# Results for films with (001) faces: work function and density of states near the Fermi level

The table below lists the work function and density of states near the Fermi level of 7 films with (001) faces, all calculated with PBE in CP2K 2026.2. Geometry: relaxed with PBEsol prior to the calculations recorded here.

| crystal | crystal structure | film | work function (eV) | DOS within 0.2 eV of the Fermi level (states/eV per atom) |
|---|---|---|---|---|
| TaNb2C3(001) | I4/mmm | 13.4 Å | 3.5 | 0.30 |
| TiNi2Si3(001) | – | 8 Å, Ti at the surface | 3.7 | 0.77 |
| MgPb(001) | Pmma | 10.7 Å | 3.9 | 0.40 |
| MoGe2(001) | Pnma | 12.8 Å | 4.0 | 0.37 |
| Mn2PtIr(001) | C2/m | 4.3 Å | 4.7 | 1.06 |
| Pt4Ru(001) | Immm | 6.9 Å | 4.8 | 1.08 |
| Ir(001) | fcc | 11.5 Å | 5.6 | 0.93 |

In most cases, a crystal with a larger work function also showed a higher density of states near the Fermi level. Against this tendency, the density of states near the Fermi level of MoGe2(001) (0.37 states/eV per atom) was lower than that of TiNi2Si3(001) (0.77 states/eV per atom), even though MoGe2(001) had the larger work function (4.0 eV against 3.7 eV). Pt4Ru(001) came out with the highest density of states near the Fermi level (1.08 states/eV per atom), while TaNb2C3(001) had the lowest density of states near the Fermi level (0.30 states/eV per atom).